Computed density of states near the Fermi level and work function for films with (11-20) faces

What follows are the calculated density of states near the Fermi level and work function of 10 films with (11-20) faces. The method was PBEsol, and the program was GPAW.

| crystal | crystal structure | film | DOS within 0.2 eV of the Fermi level (states/eV per atom) | work function (eV) |
|---|---|---|---|---|
| PdPtTe2(11-20) | P-3m1 | 4.2 Å | 1.15 | 4.185 |
| Ti3Ni2(11-20) | – | 7 Å, Ni at the surface | 1.00 | 4.577 |
| Ti2O(11-20) | CdI2 type | 4.4 Å | 0.97 | 3.312 |
| Ti2SiGe(11-20) | P-6m2 | 5.2 Å | 0.92 | 3.875 |
| HfMoN2(11-20) | P-6m2 | 6.0 Å | 0.90 | 3.980 |
| TiNbC(11-20) | P3m1 | 6.1 Å | 0.85 | 3.356 |
| TaWC(11-20) | P3m1 | 4.6 Å | 0.84 | 3.887 |
| VN(11-20) | WC type | 8.1 Å | 0.62 | 4.146 |
| Sc2Al3B10(11-20) | – | 8 Å, Sc at the surface | 0.25 | 3.796 |
| AlB2(11-20) | P6/mmm | 9.0 Å | 0.18 | 4.846 |

The work function spans a range from 3.312 eV for Ti2O(11-20) to 4.846 eV for AlB2(11-20). In this table, the work function and the density of states near the Fermi level show no clear relation. Take PdPtTe2(11-20) and VN(11-20). Their work function is almost equal, at 4.185 eV and 4.146 eV. Yet the density of states near the Fermi level is 1.15 states/eV per atom for one and 0.62 states/eV per atom for the other.